Calculated distance to the site's neighbours and change in volume per atom for aluminium-doped crystals

For 11 aluminium-doped crystals, PET-OMat-S calculations in UPET 0.3.1 yield the distance to the site's neighbours and change in volume per atom shown in the table.

| crystal | crystal structure | defect | mean distance to neighbours (Å) | change in volume (%) |
|---|---|---|---|---|
| TiSn3S8 | R-3m | Al-doped, cell of 24 atoms | 2.4644 | -2.6 |
| TaSi2C3 | P3m1 | Al-doped, cell of 24 atoms | 2.0256 | -1.3 |
| Y2ScInN4 | I-4m2 | Al-doped, cell of 32 atoms | 2.2817 | -1.3 |
| AuPtSn2 | P-3m1 | Al-doped, cell of 36 atoms | 2.7093 | -1.0 |
| Si3Ge | P3m1 | Al-doped, −1.5% biaxial strain in the (0001) plane, cell of 36 atoms | 2.4136 | 0.4 |
| Si2GeSn | Pmm2 | Al-doped, cell of 24 atoms | 2.6301 | 0.7 |
| Si5GeN8 | I-4 | Al-doped, cell of 56 atoms | 1.8859 | 0.8 |
| SiGe | P-3m1 | Al-doped, cell of 32 atoms | 2.4484 | 1.0 |
| Mg3Zn2O5 | C2/m | Al-doped, cell of 30 atoms | 1.9946 | 1.1 |
| SiC | Cm | Al-doped, cell of 24 atoms | 1.9661 | 1.3 |
| CoNiSi3Ge | R3m | Al-doped, cell of 24 atoms | 2.5527 | 4.0 |

Across the table, the distance to the site's neighbours and the change in volume per atom vary without a clear connection. The distance to the site's neighbours hardly separates Al-doped TiSn3S8 (2.4644 Å) from Al-doped SiGe (2.4484 Å), while the change in volume per atom does: -2.6 % against 1.0 %. The 3 crystals that contain tin have a mean distance to the site's neighbours of 2.6013 Å, the others 2.1961 Å.